# Table of lattice thermal conductivity at 300 K, maximum zone-centre phonon frequency without LO shift and volume per atom for crystals of three elements

For 10 crystals of three elements we computed the lattice thermal conductivity at 300 K, maximum zone-centre phonon frequency without LO shift and volume per atom with r2SCAN in the unnamed plane-wave code, and the results are collected in the table.

| crystal | lattice thermal conductivity at 300 K (W/(m K)) | max. phonon at Γ, no LO shift (cm⁻¹) | volume per atom (Å³) |
|---|---|---|---|
| ZrTiO4 (Pmc2_1) | 3.2 | 979.39 | 18.540 |
| ZnCd5Se6 (P3m1) | 4.7 | 223.86 | 27.798 |
| Sr6ZrO8 (Fm-3m) | 5.0 | 571.50 | 17.404 |
| Sr6HfO8 (Fm-3m) | 5.0 | 581.56 | 17.338 |
| Cd6SeS5 (P3m1) | 7.5 | 293.97 | 25.952 |
| InCuTe2 (I-42d) | 7.9 | 170.43 | 30.318 |
| ZnBeS2 (Pmc2_1) | 22.7 | 575.44 | 16.883 |
| Ga3AlAs4 (R3m) | 34.9 | 374.03 | 22.786 |
| AlGa3Sb4 (Amm2) | 35.5 | 324.36 | 28.996 |
| Al5Sb3As2 (Imm2) | 38.7 | 352.40 | 26.664 |

Among these crystals, InCuTe2 has the lowest maximum zone-centre phonon frequency without LO shift, 170.43 cm⁻¹, while ZrTiO4 has the highest maximum zone-centre phonon frequency without LO shift, 979.39 cm⁻¹. Most crystals with a larger volume per atom show a lower maximum zone-centre phonon frequency without LO shift, but this holds as a tendency rather than a rule. An example that breaks the trend is ZrTiO4, which has a larger volume per atom than ZnBeS2 (18.540 Å³ and 16.883 Å³) but a maximum zone-centre phonon frequency without LO shift that is higher (979.39 cm⁻¹ and 575.44 cm⁻¹).